Crystals that contain sulfur compared by maximum atomic spin moments

For this exercise we calculated the maximum atomic spin moments of 8 crystals that contain sulfur with vdW-DF, using SIESTA, and collected the results in the table. We did not relax the structures again, since they had already been relaxed with PBE+D3(BJ). The mean atomic mass in the table is not a result of the calculations. It follows from the formula alone.

| crystal | structure | mean atomic mass (u) | max. spin moment of an atom (μB) |
|---|---|---|---|
| ReWTe2S2 | Pm | 114.9 | 0.006 |
| Re2W2Te3SeS4 | Pm | 110.8 | 0.010 |
| ReWSe2S2 | P-6m2 | 98.7 | 0.000 |
| VWSe2S2 | P-6m2 | 76.1 | 0.691 |
| TiReSe2S2 | P-6m2 | 76.0 | 0.377 |
| V3ReSe2S6 | P3m1 | 57.4 | 0.805 |
| Fe4TeS3 | P4mm | 55.9 | 0.038 |
| VS2 | P6_3/mmc | 38.4 | 0.801 |

The maximum atomic spin moment is largest for V3ReSe2S6, at 0.805 μB, and smallest for ReWSe2S2, at 0.000 μB. Crystals with a higher mean atomic mass mostly have a smaller maximum atomic spin moment, although this is a tendency rather than a strict rule. A counterexample is found in VWSe2S2 and Fe4TeS3: 76.1 u against 55.9 u in mean atomic mass, so VWSe2S2 has the higher mean atomic mass, but 0.691 μB against 0.038 μB in maximum atomic spin moment, so its maximum atomic spin moment is larger. Among the crystals that contain vanadium, 3 in number, the maximum atomic spin moment averages 0.766 μB. The other crystals average 0.086 μB.